I calculated the density, mean nearest-neighbour distance and band gap of 10 crystals of space group Fd-3m with PBEsol, using the unnamed code, and the values are collected below.

| crystal | density (g/cm³) | mean nearest-neighbour distance (Å) | band gap (eV) |
|---|---|---|---|
| PbSnS2 | 6.58 | 2.8921 | 0.0 |
| NbCrN2 | 7.56 | 2.0849 | 0.0 |
| Si3As4 | 4.63 | 2.4272 | 0.0 |
| RbIn | 4.92 | 3.5272 | 0.0 |
| AlIn | 5.46 | 3.0375 | 0.0 |
| Sn3N4 | 7.41 | 2.1222 | 0.5 |
| La2Mn2O7 | 6.27 | 2.0143 | 0.8 |
| Ge3N4 | 6.52 | 1.9252 | 2.1 |
| Hf2Sb2O7 | 8.09 | 2.1269 | 2.2 |
| Si3N4 | 4.01 | 1.8060 | 3.3 |

Crystals with a larger mean nearest-neighbour distance mostly have a smaller band gap. An exception to this tendency: Hf2Sb2O7 has a mean nearest-neighbour distance of 2.1269 Å, above the 2.0849 Å of NbCrN2, but its band gap (2.2 eV) is larger than that of NbCrN2 (0.0 eV). With a mean nearest-neighbour distance of 2.1222 Å for Sn3N4 and 2.1269 Å for Hf2Sb2O7, the two are close, yet the band gap differs clearly: 0.5 eV against 2.2 eV. The series Si3N4 3.3 eV, Ge3N4 2.1 eV, Sn3N4 0.5 eV changes a single element down its group, and the band gap falls step by step.